**Density of states near the Fermi level and mean nearest-neighbour distance for a set of crystals that contain tungsten**

The table below lists the density of states near the Fermi level and mean nearest-neighbour distance of 7 crystals that contain tungsten, calculated with PBEsol in Quantum ESPRESSO 7.5.

| crystal | DOS within 0.2 eV of the Fermi level (states/eV per atom) | mean nearest-neighbour distance (Å) |
|---|---|---|
| ScTi6W (P-6m2) | 1.304 | 2.84 |
| WPb2 (P6_222) | 0.621 | 2.95 |
| TiWSN (P-6m2) | 0.562 | 2.21 |
| W6Mo (Fmmm) | 0.467 | 2.72 |
| WMoC2 (P-3m1) | 0.329 | 2.19 |
| TaWN (P4/nmm) | 0.246 | 2.17 |
| HfWN2 (P-3m1) | 0.220 | 2.21 |

Of all entries, ScTi6W has the highest density of states near the Fermi level at 1.304 states/eV per atom, while HfWN2 has the lowest at 0.220 states/eV per atom. As a general tendency, a higher density of states near the Fermi level goes with a larger mean nearest-neighbour distance in this table. Compare WMoC2 with HfWN2. The density of states near the Fermi level of WMoC2 is higher (0.329 states/eV per atom against 0.220 states/eV per atom), yet its mean nearest-neighbour distance (2.19 Å) is smaller than that of HfWN2 (2.21 Å).